# Density of states near the Fermi level, density and volume per atom of crystals of space group P3m1

Calculated values of the density of states near the Fermi level, density and volume per atom are reported for 10 crystals of space group P3m1. GPAW was used throughout, with PBEsol as the method. The mean atomic mass is included for reference and is derived from the chemical formula rather than from the calculations.

```
crystal     mean atomic mass (u)  DOS within 0.2 eV of the Fermi level (states/eV per atom)  density (g/cm³)  volume per atom (Å³)
NbWMoC3                     68.1                                                       0.41           10.734                 10.54
TiAl2Mo3C2                  51.7                                                       0.38            6.553                 13.10
Ag2PdSn                    110.2                                                       0.32           10.205                 17.93
AuBiTe2                    165.3                                                       0.29            7.740                 35.46
Al3NiAg                     49.5                                                       0.20            5.357                 15.34
AlCoRh                      62.9                                                       0.88            8.277                 12.63
Al3CuIrMo3                  78.1                                                       0.55            8.393                 15.45
Sn2SeS                      87.1                                                       0.13            5.524                 26.19
In2Ni2Ag                    91.0                                                       0.57            9.105                 16.59
AlAg                        67.4                                                       0.28            6.842                 16.36
```

In most cases, the density of states near the Fermi level is higher where the density is higher. Contrary to this tendency, NbWMoC3 has a higher density than AlCoRh (10.734 g/cm³ against 8.277 g/cm³), while its density of states near the Fermi level is lower (0.41 states/eV per atom against 0.88 states/eV per atom).